The c-axis product of resistivity and mean free path and volume per atom of crystals of space group P4/mmm

We have now completed PBEsol calculations in Quantum ESPRESSO 7.5 for 9 crystals of space group P4/mmm, and the table below gives the resulting c-axis product of resistivity and mean free path and volume per atom for each of them.

```
crystal  c-axis product of resistivity and mean free path (×10⁻¹⁶ Ω m²)  volume per atom (Å³)
PdIr                                                              4.669                  14.3
CuRh                                                              5.410                  12.6
NiMo                                                              7.117                  12.7
ZnPd                                                              7.199                  13.7
Ti2CuAg                                                          11.185                  15.0
Zr2TiAl                                                          12.381                  19.3
LiBi                                                             14.894                  23.1
NiRuSi4                                                          19.280                  13.9
RbBi                                                             72.145                  35.3
```

As the volume per atom becomes larger, the c-axis product of resistivity and mean free path generally becomes larger as well, though a few crystals may depart from this pattern. Against this trend, PdIr combines a larger volume per atom than NiMo (14.3 Å³ versus 12.7 Å³) with a c-axis product of resistivity and mean free path that is smaller (4.669 ×10⁻¹⁶ Ω m² versus 7.117 ×10⁻¹⁶ Ω m²). Of all the entries, RbBi shows the largest volume per atom, namely 35.3 Å³, and CuRh the smallest, namely 12.6 Å³.